This table collects calculated maximum zone-centre phonon frequency without LO shift and minimum optical phonon frequency for 11 crystals that contain silicon, obtained with HSEsol in the unnamed plane-wave code.

| crystal | max. phonon at Γ, no LO shift (cm⁻¹) | min. optical phonon at Γ (cm⁻¹) |
|---|---|---|
| BaSi2 (CdI2 type) | 423.58 | 145.78 |
| PtSiGe (half-Heusler) | 260.63 | 70.30 |
| ZrSiO4 (I4_1/amd) | 1037.20 | 139.43 |
| PtRhSi (half-Heusler) | 367.89 | 227.97 |
| PdPtSi (half-Heusler) | 332.59 | 186.43 |
| TiSi2 (Cmcm) | 485.01 | 205.67 |
| SiC (P3m1) | 966.29 | 170.75 |
| NbSi2 (Cmcm) | 454.19 | 111.76 |
| CoPtSi (half-Heusler) | 400.41 | 257.63 |
| VSi2 (Cmcm) | 486.94 | 157.14 |
| MoSi2 (Cmcm) | 382.95 | 158.71 |

No clear trend links the maximum zone-centre phonon frequency without LO shift to the minimum optical phonon frequency here. The maximum zone-centre phonon frequency without LO shift ranges from 260.63 cm⁻¹ for PtSiGe to 1037.20 cm⁻¹ for ZrSiO4. For the 4 crystals that contain platinum, the mean maximum zone-centre phonon frequency without LO shift is 340.38 cm⁻¹, against 605.17 cm⁻¹ for the rest.